For this table we took 10 crystals that contain magnesium and ran HSE06+D3 calculations in VASP to get their minimum direct gap and mean nearest-neighbour distance. The mean atomic mass column came from the formulas, not from the calculations.

| crystal | structure | minimum direct gap (eV) | mean atomic mass (u) | mean nearest-neighbour distance (Å) |
|---|---|---|---|---|
| MgSc2Se4 | R-3m | 2.79 | 61.4 | 2.5412 |
| MgPSe3 | R-3 | 3.08 | 58.4 | 2.2941 |
| MgGa2Se4 | R-3m | 1.32 | 68.5 | 2.4067 |
| Mg2Ga2Te2S3 | P-3m1 | 2.92 | 59.9 | 2.4280 |
| Mg2In2Te2S3 | P-3m1 | 2.37 | 70.0 | 2.5584 |
| MgAl2Se4 | R-3m | 2.15 | 56.3 | 2.3867 |
| Mg2Al2Te2S3 | P-3m1 | 3.72 | 50.4 | 2.4185 |
| MgCl2 | R-3m | 7.05 | 31.7 | 2.4985 |
| Mg2Sc2Te2S3 | P-3m1 | 2.72 | 54.4 | 2.5487 |
| MgH6C2 | P2_1/c | 4.89 | 6.0 | 1.2156 |

MgCl2 stood out with the largest minimum direct gap of the set, 7.05 eV, and MgGa2Se4 with the smallest minimum direct gap, 1.32 eV. There was a rough trend the other way round: a larger minimum direct gap tended to come with a lower mean atomic mass. MgSc2Se4 and MgAl2Se4 were among the cases that broke the trend. With 2.79 eV, MgSc2Se4 had a minimum direct gap that was larger than the 2.15 eV of MgAl2Se4, and still its mean atomic mass of 61.4 u was higher than the 56.3 u of MgAl2Se4. MgPSe3 and Mg2Sc2Te2S3 broke the pattern too: MgPSe3 had the larger minimum direct gap, 3.08 eV against 2.72 eV, yet its mean atomic mass was higher, 58.4 u against 54.4 u.